Crystals that contain aluminium: elastic constant C11 and transverse speed of sound

These 10 crystals that contain aluminium are listed with their elastic constant C11 and transverse speed of sound, which we calculated with MACE-MPA-0 in MACE 0.3.16.

| crystal | structure | C11 (GPa) | transverse speed of sound (km/s) |
|---|---|---|---|
| TiAl3O6 | R3 | 408.2 | 5.22 |
| ZrAl3 | Cu3Au type | 169.6 | 3.85 |
| Ti2AlGa | P4/mmm | 220.7 | 3.76 |
| YSc2Al2P5 | R3m | 164.0 | 3.76 |
| Al2Co | antifluorite | 167.8 | 3.30 |
| TiAlNiCu | F-43m | 187.8 | 3.10 |
| LiAlPb2O6 | P-31m | 243.7 | 2.83 |
| AlAgO2 | I-42d | 128.0 | 2.09 |
| InAlSb2 | R3m | 75.7 | 2.03 |
| AlAgPbTe4 | I-4 | 23.6 | 1.08 |

The highest transverse speed of sound belongs to TiAl3O6, at 5.22 km/s, and the lowest transverse speed of sound to AlAgPbTe4, at 1.08 km/s. Crystals with a higher elastic constant C11 tend to have a higher transverse speed of sound as well, though not in every case. The trend fails for LiAlPb2O6 and YSc2Al2P5. LiAlPb2O6 leads in elastic constant C11, 243.7 GPa to 164.0 GPa, and yet its transverse speed of sound of 2.83 km/s is lower than the 3.76 km/s of YSc2Al2P5. Split the table: the 3 crystals that contain titanium average 4.03 km/s in transverse speed of sound, the remaining ones 2.71 km/s.